### Crystals that contain copper, calculated mean nearest-neighbour distance and formation energy

The table below lists mean nearest-neighbour distance and formation energy for 11 crystals that contain copper, calculated with MACE-MPA-0 in MACE. Unlike the other columns, mean atomic mass follows from the formula alone.

| crystal | mean nearest-neighbour distance (Å) | mean atomic mass (u) | formation energy (eV/atom) |
|---|---|---|---|
| YAl2Cu3O6 (C2/m) | 1.9064 | 36 | −2.2372 |
| Na3CuI4 (P-43m) | 2.8337 | 80 | −1.0629 |
| ZnCuO2 (P-6m2) | 2.0105 | 40 | −1.0084 |
| TaCuN2 (R-3m) | 1.9136 | 68 | −0.6074 |
| Ti7Al4Cu3 (P4mm) | 2.7559 | 45 | −0.2697 |
| CuAgPdSn (Pmn2_1) | 2.7816 | 99 | −0.1666 |
| AlCuMo (Imma) | 2.5177 | 62 | −0.1412 |
| Ti7CoCu8 (Pmm2) | 2.5545 | 56 | −0.1157 |
| ZrCu2Ag (Heusler) | 2.7541 | 82 | −0.0797 |
| Cu4SbAs (P4mm) | 2.5814 | 75 | 0.0331 |
| NbCoCuAg (Pmmm) | 2.5939 | 81 | 0.2465 |

Crystals with a higher mean atomic mass mostly have a larger mean nearest-neighbour distance as well. Compare TaCuN2 and Ti7Al4Cu3: TaCuN2 has the higher mean atomic mass (68 u, 45 u), yet its mean nearest-neighbour distance of 1.9136 Å is smaller than that of Ti7Al4Cu3, 2.7559 Å.